We calculated the formation energy, mean nearest-neighbour distance and density of 7 crystals that contain cobalt with PBEsol, using GPAW 26.7.0. The table collects the results. Mean atomic mass comes straight from the formula, not from the calculations.

```
crystal    structure  formation energy (eV/atom)  mean nearest-neighbour distance (Å)  density (g/cm³)  mean atomic mass (u)
VCo2PtSi2     P2_1/m                       -0.60                                2.330             9.64                 70.01
BeFeCoSi       F-43m                       -0.57                                2.311             6.64                 37.97
Co2Si       P6_3/mmc                       -0.44                                2.292             7.76                 48.65
Al6CoNi2      I4/mmm                       -0.38                                2.431             4.19                 37.58
Be12Co        I4/mmm                       -0.03                                2.125             2.65                 12.85
NbCo2      CdI2 type                        0.24                                2.484             9.02                 70.26
CoMo2       fluorite                        0.65                                2.456             9.13                 83.61
```

The mean nearest-neighbour distance ranges from 2.125 Å for Be12Co up to 2.484 Å for NbCo2. Crystals with a larger mean nearest-neighbour distance mostly have a higher mean atomic mass too. Al6CoNi2 and Co2Si go against this. Al6CoNi2 has the larger mean nearest-neighbour distance, 2.431 Å to 2.292 Å, while its mean atomic mass of 37.58 u is lower than the 48.65 u of Co2Si.